# Calculated maximum shift of a host atom and density of states near the Fermi level for point defects in crystals that contain cobalt

We calculated the maximum shift of a host atom and density of states near the Fermi level of 9 point defects in crystals that contain cobalt with PBE, using the unnamed plane-wave code. The table shows the results.

```
crystal    crystal structure                                                               defect  max. shift of a host atom (Å)  DOS within 0.4 eV of the Fermi level (states/eV per atom)
Ta4Co2N                Fd-3m                                     B interstitial, cell of 29 atoms                          0.098                                                       0.89
TiVCo2Si2             Pmn2_1                                   Ti-on-V antisite, cell of 24 atoms                          0.050                                                       0.79
ZrCo2Si2                Fmmm  Co vacancy, −1% biaxial strain in the (110) plane, cell of 24 atoms                          0.252                                                       0.58
YScCo4B4              P4/mmm                                   Y-on-Co antisite, cell of 40 atoms                          0.438                                                       0.54
CoSi2               fluorite                                  Co-on-Si antisite, cell of 24 atoms                          0.013                                                       0.43
Al2CoCu               P4/mmm                                  Cu-on-Co antisite, cell of 32 atoms                          0.041                                                       0.38
Al2CoRu              Heusler                                  Al-on-Co antisite, cell of 32 atoms                          0.111                                                       0.34
CoCuSi4                 R-3m                   Cu-on-Si antisite (10-fold site), cell of 24 atoms                          0.219                                                       0.34
Co4NiSi10               C2/m                           Si vacancy (site 3 of 5), cell of 44 atoms                          0.138                                                       0.33
```

The density of states near the Fermi level does not follow the maximum shift of a host atom in any clear way for these crystals. The density of states near the Fermi level of the B interstitial in Ta4Co2N, 0.89 states/eV per atom, is the highest value in the table, and that of the Si vacancy in Co4NiSi10, 0.33 states/eV per atom, is the lowest.